## A table of maximum gap near the Fermi level, substitution energy and maximum atomic spin moment for nitrogen-doped crystals that contain oxygen

Below are calculated values of the maximum gap near the Fermi level, substitution energy and maximum atomic spin moment for 10 nitrogen-doped crystals that contain oxygen, obtained with PBE in Quantum ESPRESSO.

```json
[
  {"crystal": "MgO", "crystal structure": "R-3m", "defect": "N-doped, −2.4% biaxial strain in the (111) plane, cell of 32 atoms", "max. gap near the Fermi level (eV)": 4.017, "substitution energy (eV)": 6.03, "max. spin moment of an atom (μB)": 0.5},
  {"crystal": "Al2O3", "crystal structure": "R-3c", "defect": "N-doped, cell of 40 atoms", "max. gap near the Fermi level (eV)": 4.118, "substitution energy (eV)": 5.42, "max. spin moment of an atom (μB)": 0.6},
  {"crystal": "LaBO3", "crystal structure": "P2_1/m", "defect": "N-doped, cell of 30 atoms", "max. gap near the Fermi level (eV)": 2.961, "substitution energy (eV)": 5.17, "max. spin moment of an atom (μB)": 0.4},
  {"crystal": "Y2SiGeO7", "crystal structure": "Cm", "defect": "N-doped, cell of 33 atoms", "max. gap near the Fermi level (eV)": 2.853, "substitution energy (eV)": 5.05, "max. spin moment of an atom (μB)": 0.6},
  {"crystal": "TiO2", "crystal structure": "I4_1/amd", "defect": "N-doped, +2.4% biaxial strain in the (001) plane, cell of 30 atoms", "max. gap near the Fermi level (eV)": 0.858, "substitution energy (eV)": 4.95, "max. spin moment of an atom (μB)": 0.5},
  {"crystal": "ZrCd2O4", "crystal structure": "spinel", "defect": "N-doped, cell of 28 atoms", "max. gap near the Fermi level (eV)": 1.398, "substitution energy (eV)": 4.94, "max. spin moment of an atom (μB)": 0.5},
  {"crystal": "V2Cd2O7", "crystal structure": "C2/m", "defect": "N-doped, cell of 33 atoms", "max. gap near the Fermi level (eV)": 1.503, "substitution energy (eV)": 4.73, "max. spin moment of an atom (μB)": 0.4},
  {"crystal": "TaNbO5", "crystal structure": "Pmn2_1", "defect": "N-doped, cell of 28 atoms", "max. gap near the Fermi level (eV)": 0.840, "substitution energy (eV)": 4.59, "max. spin moment of an atom (μB)": 0.5},
  {"crystal": "Ta2Pb2O7", "crystal structure": "Fd-3m", "defect": "N-doped, cell of 44 atoms", "max. gap near the Fermi level (eV)": 0.809, "substitution energy (eV)": 4.54, "max. spin moment of an atom (μB)": 0.4},
  {"crystal": "AlGaO3", "crystal structure": "Cm", "defect": "N-doped, cell of 30 atoms", "max. gap near the Fermi level (eV)": 1.526, "substitution energy (eV)": 4.38, "max. spin moment of an atom (μB)": 0.6}
]
```

The largest maximum gap near the Fermi level in the table belongs to N-doped Al2O3, at 4.118 eV, while N-doped Ta2Pb2O7 has the smallest, at 0.809 eV. On the whole, crystals with a higher substitution energy also tend to have a larger maximum gap near the Fermi level, although the trend is not without exceptions. A counterexample is N-doped TiO2, whose substitution energy (4.95 eV) is higher than that of N-doped AlGaO3 (4.38 eV) but whose maximum gap near the Fermi level (0.858 eV) is smaller than the value for N-doped AlGaO3 (1.526 eV).